Elastic constant C13 and transverse speed of sound of crystals that contain selenium

Using PBEsol in GPAW 26.7.0, we calculated the elastic constant C13 and transverse speed of sound of 8 crystals that contain selenium, and the results are listed below.

```
crystal             C13 (GPa)  transverse speed of sound (km/s)
GaInTl2Se4 (I-42m)      18.72                             1.448
Y4As2Se3 (P-6m2)        26.93                             2.124
ZnHgSe2 (P3m1)          39.67                             1.643
Mg2InAgSe4 (I-42m)      44.58                             1.762
BeCdSeS (R3m)           45.28                             2.427
Sn2SeO3 (R-3m)          45.97                             2.711
GaInSe2 (P4/mmm)        50.92                             1.835
GaCu2BSe4 (I-4)         68.19                             2.580
```

Of all entries, Sn2SeO3 has the highest transverse speed of sound at 2.711 km/s, and GaInTl2Se4 has the lowest transverse speed of sound at 1.448 km/s. Crystals with a higher transverse speed of sound tend to have a higher elastic constant C13 as well, though there are exceptions. Exceptions exist. For Y4As2Se3, the transverse speed of sound is 2.124 km/s and the elastic constant C13 26.93 GPa, for Mg2InAgSe4 they are 1.762 km/s and 44.58 GPa, so the transverse speed of sound of Y4As2Se3 is higher while its elastic constant C13 is lower. Of the crystals listed, 3 contain indium. Their mean transverse speed of sound is 1.682 km/s, while the others have a mean of 2.297 km/s.